Crystals of space group P3m1: volume per atom and density

The table below lists the volume per atom and density of 12 crystals of space group P3m1, all calculated with r2SCAN in the unnamed code.

| crystal | volume per atom (Å³) | density (g/cm³) |
|---|---|---|
| V3W4N7 | 9.51 | 12.31 |
| HfTiTaN3 | 10.59 | 11.75 |
| WMo7N8 | 10.05 | 9.99 |
| LaZnAuSb2 | 27.87 | 7.68 |
| ZrNb2VN4 | 10.46 | 7.62 |
| InAgSeS | 21.23 | 6.52 |
| AlIn3AsN3 | 17.08 | 5.94 |
| Cd2PbSe3 | 32.06 | 5.78 |
| Mg3BiSb | 27.02 | 4.96 |
| GaAs2N3 | 16.34 | 4.43 |
| NaSbTe2 | 39.97 | 4.15 |
| Si4Ge3Sn | 22.77 | 4.09 |

If the crystals are compared in pairs, the one with the higher density mostly has the smaller volume per atom. LaZnAuSb2 and GaAs2N3 go against this trend. LaZnAuSb2 has the higher density of the two (7.68 g/cm³ against 4.43 g/cm³), yet its volume per atom, 27.87 Å³, is larger than that of GaAs2N3, 16.34 Å³. The mean atomic mass of LaZnAuSb2 is 129 u, while that of GaAs2N3 is 44 u. This difference is why LaZnAuSb2 ends up denser than GaAs2N3, despite its larger volume per atom, since density is the mean atomic mass divided by the volume per atom.